The table lists the change in volume per atom and distance to the site's neighbours of 11 point defects in crystals that contain sulfur. All values were calculated with PET-OMat-S in UPET.

| crystal | crystal structure | defect | change in volume (%) | mean distance to neighbours (Å) |
|---|---|---|---|---|
| AlCuS2 | I-42d | Pb-doped, cell of 32 atoms | 3.6 | 2.7012 |
| Mg3SeS2 | P3m1 | Te-doped, cell of 24 atoms | 3.5 | 2.7337 |
| MgZn4Se4S | R3m | Bi-doped, cell of 30 atoms | 3.3 | 2.8014 |
| PbSnS2 | Pmmm | Sb-doped, cell of 24 atoms | 2.5 | 3.0571 |
| ZnCdHgS3 | P3m1 | In-doped, +2% biaxial strain in the (0001) plane, cell of 24 atoms | 1.4 | 2.5783 |
| La2SO2 | P-3m1 | 16.7% As, +3% biaxial strain in the (0001) plane | 1.0 | 3.0932 |
| CdZnS2 | R3m | Au-doped, cell of 28 atoms | 0.9 | 2.5446 |
| Mg2Cd2SeS3 | Cmmm | Br-doped, −1% biaxial strain in the (010) plane, cell of 32 atoms | 0.7 | 2.8744 |
| BaLa2MnS5 | I4/mcm | Eu-doped, cell of 36 atoms | −0.4 | 3.0416 |
| Lu2CdS4 | spinel | Hf-doped, cell of 28 atoms | −1.0 | 2.5760 |
| PbS | rock salt | 12.5% In | −1.6 | 2.9319 |

La2SO2 with 16.7% As has the largest distance to the site's neighbours of the table, 3.0932 Å. Au-doped CdZnS2 has the smallest, 2.5446 Å. Sorting the crystals by distance to the site's neighbours does not put them in any clear order of change in volume per atom. The mean distance to the site's neighbours is 2.6433 Å for the 4 crystals that contain cadmium. For the rest it is 2.9086 Å. The distance to the site's neighbours is almost equal for In-doped ZnCdHgS3 and Hf-doped Lu2CdS4, at 2.5783 Å and 2.5760 Å. The change in volume per atom is not. It is 1.4 % for In-doped ZnCdHgS3 and −1.0 % for Hf-doped Lu2CdS4.